**Table of minimum optical phonon frequency and Young's modulus for crystals that contain aluminium**

For this report I calculated the minimum optical phonon frequency and Young's modulus of 13 crystals that contain aluminium with r2SCAN, using VASP 6.6.1, and the results are collected in the table.

\begin{tabular}{lrrr}
\hline
crystal & structure & min. optical phonon at Γ (cm⁻¹) & Young's modulus (GPa) \\
\hline
AlSb & wurtzite & 50 & 80.10 \\
AlInSbP & R3m & 55 & 83.72 \\
BaAlGe & P-6m2 & 51 & 89.63 \\
AlInAsP & P3m1 & 65 & 96.45 \\
AlGa4As5 & I-4 & 96 & 116.38 \\
Al2O3 & Cmc2\_1 & 166 & 123.97 \\
Al3AsP2 & I-4m2 & 116 & 125.28 \\
Al3AsP2 & P3m1 & 84 & 125.33 \\
Al3Ni5 & Cmmm & 126 & 225.38 \\
Al4PN3 & P-43m & 255 & 243.08 \\
VAl3 & I4/mmm & 229 & 260.97 \\
Al2Ru & I4/mmm & 259 & 329.43 \\
NbAlRu2 & Heusler & 207 & 340.83 \\
\hline
\end{tabular}

- When I compared the Young's modulus with the minimum optical phonon frequency, a higher Young's modulus was most of the time linked to a higher minimum optical phonon frequency.
- An example that breaks the pattern is Al3AsP2 (P3m1) compared with Al2O3. Its Young's modulus (125.33 GPa) is higher than that of Al2O3 (123.97 GPa), and still its minimum optical phonon frequency (84 cm⁻¹) is lower than the 166 cm⁻¹ of Al2O3.
- NbAlRu2 and Al4PN3 also do not follow the pattern. With 340.83 GPa, NbAlRu2 has the higher Young's modulus of the two (Al4PN3 has 243.08 GPa), but its minimum optical phonon frequency is lower: 207 cm⁻¹ for NbAlRu2 and 255 cm⁻¹ for Al4PN3.
- The minimum optical phonon frequency ranges from 50 cm⁻¹ for AlSb to 259 cm⁻¹ for Al2Ru.